**Computed band gap and electron affinity of films that contain tellurium**

This table covers 17 films that contain tellurium. For each crystal it gives band gap and electron affinity, as calculated with PBE in VASP 6.6.1. The crystal structures had been relaxed beforehand with PBEsol.

| crystal | crystal structure | film | band gap (eV) | electron affinity (eV) |
|---|---|---|---|---|
| NiPtTe2(11-20) | R3m | 3.9 Å | 0.22 | 4.759 |
| PbTe(110) | rock salt | 11.5 Å | 0.27 | 4.202 |
| Pb5Te2Se2S(010) | R3m | 6.6 Å | 0.55 | 3.968 |
| CdTe(10-10) | P3_121 | 9.1 Å | 0.64 | 4.336 |
| YAgTe2(100) | P-42_1m | 17.3 Å | 0.67 | 4.550 |
| HgTe(10-10) | wurtzite | 8.0 Å | 0.69 | 4.156 |
| Pb3Te2S(100) | I4/mmm | 8.9 Å | 0.72 | 3.946 |
| BaHfTe3(100) | Pnma | 16.1 Å | 0.74 | 4.374 |
| RbAuTe(001) | Pmma | 21.6 Å | 0.91 | 2.547 |
| Bi2TeO2(101) | I4/mmm | 3.8 Å | 0.99 | 3.579 |
| ZnCdHgTe3(010) | Imm2 | 6.7 Å | 1.22 | 3.772 |
| Sc2TeSeO(11-20) | R3m | 5.5 Å | 1.36 | 3.686 |
| SrTe(110) | rock salt | 11.7 Å | 1.39 | 2.617 |
| Cd3Te2Se(100) | Imm2 | 9.0 Å | 1.47 | 3.910 |
| ZnCdTe2(11-20) | – | 9 Å, Te at the surface | 1.64 | 3.591 |
| Cd2HgTe2Se(11-20) | P3m1 | 4.5 Å | 1.70 | 3.597 |
| ZnTe(110) | zinc blende | 8.6 Å | 1.90 | 3.236 |

The band gap is largest for ZnTe(110) (1.90 eV). It is smallest for NiPtTe2(11-20) (0.22 eV). Crystals with a larger electron affinity mostly have a smaller band gap. The rule has exceptions. The tendency fails for Cd3Te2Se(100) and RbAuTe(001). The electron affinity is 3.910 eV for Cd3Te2Se(100) and 2.547 eV for RbAuTe(001). The band gap is 1.47 eV for Cd3Te2Se(100) and 0.91 eV for RbAuTe(001), so that of Cd3Te2Se(100) is larger. Crystals that contain zinc number 3. Their band gap averages 1.59 eV. The rest average 0.88 eV. The crystals Pb5Te2Se2S(010) and Cd3Te2Se(100) have nearly the same electron affinity, 3.968 eV and 3.910 eV. Their band gap differs clearly, with 0.55 eV for Pb5Te2Se2S(010) and 1.47 eV for Cd3Te2Se(100).